## Table of mean nearest-neighbour distance and band gap for crystals that contain hafnium

The mean nearest-neighbour distance and band gap were calculated for 9 crystals that contain hafnium. The method is PBE+U. The program is VASP 6.6.1. The mean atomic mass is not a calculated result. It follows from the formula.

```
crystal    structure  mean nearest-neighbour distance (Å)  band gap (eV)  mean atomic mass (u)
HfB2          P6/mmm                                 2.05          0.000                    67
RbHfCuN2       P-4m2                                 2.30          0.519                    71
CsHfCuN2       P-4m2                                 2.33          0.541                    81
HfTiPb2O6     P4/mmm                                 2.17          2.243                    74
HfTiPb2O6      Fm-3m                                 2.18          2.562                    74
BaHfAl2O6        R32                                 2.01          3.164                    47
SrCaHf2O6     P4/mmm                                 2.23          3.706                    58
Hf2TiSiO8      I-4m2                                 1.80          3.908                    47
ZrHfO4         I-4m2                                 2.07          4.037                    56
```

The mean atomic mass and the mean nearest-neighbour distance tend to rise together. A higher mean atomic mass mostly goes with a larger mean nearest-neighbour distance. One exception is HfTiPb2O6 (P4/mmm). It has a higher mean atomic mass than SrCaHf2O6 (74 u against 58 u), but a smaller mean nearest-neighbour distance (2.17 Å against 2.23 Å). The mean nearest-neighbour distance ranges from 1.80 Å for Hf2TiSiO8 to 2.33 Å for CsHfCuN2. Some of these crystals exist only on paper. Calculations of this kind do not show which ones can be made.